## Change in volume per atom and density of states near the Fermi level calculated for point defects in crystals that contain lithium

We calculated the change in volume per atom and density of states near the Fermi level of 10 point defects in crystals that contain lithium with PBE, using VASP, and collect the results in the table below.

```
crystal,crystal structure,defect,change in volume (%),DOS within 0.4 eV of the Fermi level (states/eV per atom)
LiOsO3,R-3c,"Re-doped, cell of 40 atoms",-0.16,0.560
LiTiO2,I4_1/amd,12.5% Pb,8.90,0.415
LiCd,WC type,"Mg-doped, cell of 36 atoms",-0.15,0.391
Li2ZrRh4Bi,R-3m,6.25% Ag,1.35,0.380
LiNiO2,I4_1/amd,"Zn-doped, cell of 32 atoms",2.20,0.377
LiMg3Ag4,Im-3m,"Al-doped, cell of 32 atoms",-0.24,0.305
LiTlPd2,I4/mmm,"In-doped, cell of 32 atoms",-0.49,0.278
Li3Al2,R-3m,"Si-doped, cell of 35 atoms",-1.18,0.177
Li2ZnSi3,P3m1,"In-doped, cell of 24 atoms",3.49,0.159
LiB2C4,Cmmm,"Cl-doped, cell of 28 atoms",9.99,0.067
```

Within this set, the density of states near the Fermi level and the change in volume per atom show no clear relation to each other. Values of the change in volume per atom span the interval between −1.18 %, found for Si-doped Li3Al2, and 9.99 %, found for Cl-doped LiB2C4.